On the minimum optical phonon frequency, elastic constant C12, longitudinal speed of sound and mean nearest-neighbour distance of crystals that contain aluminium

Calculations with MACE-MPA-0+D3(BJ) in MACE provide the minimum optical phonon frequency, elastic constant C12, longitudinal speed of sound and mean nearest-neighbour distance of 9 crystals that contain aluminium, which are set out in the table below.

| crystal | structure | min. optical phonon at Γ (cm⁻¹) | C12 (GPa) | longitudinal speed of sound (km/s) | mean nearest-neighbour distance (Å) |
|---|---|---|---|---|---|
| YAlO3 | R-3 | 171.25 | 150.76 | 7.54 | 1.97 |
| Al3AsP2 | I-4m2 | 113.14 | 49.33 | 7.32 | 2.38 |
| Al4As2PN | I-4 | 112.55 | 92.63 | 6.84 | 2.12 |
| AlGaIn2O6 | P-6m2 | 87.37 | 144.23 | 6.76 | 1.97 |
| Ce2AlGaO6 | R-3 | 40.31 | 144.01 | 6.34 | 2.01 |
| Al3GaSe6 | R3 | 71.56 | 62.34 | 4.80 | 2.50 |
| Al4InSb4P | I-4 | 67.43 | 42.95 | 4.58 | 2.53 |
| AlGaSe3 | R32 | 53.52 | 65.54 | 4.55 | 2.51 |
| Hf2AlPt2Sb | I-42d | 89.14 | 131.13 | 4.47 | 2.66 |

As a rough tendency, rather than a strict rule, the mean nearest-neighbour distance is smaller for those crystals whose elastic constant C12 is higher. The comparison between Hf2AlPt2Sb and Al3AsP2 does not fit this picture. The elastic constant C12 of Hf2AlPt2Sb is 131.13 GPa, higher than the 49.33 GPa of Al3AsP2, but the mean nearest-neighbour distance of Hf2AlPt2Sb is larger, at 2.66 Å compared with 2.38 Å. The 3 crystals that contain oxygen have a mean elastic constant C12 of 146.33 GPa, while the remaining ones have a mean of 73.99 GPa.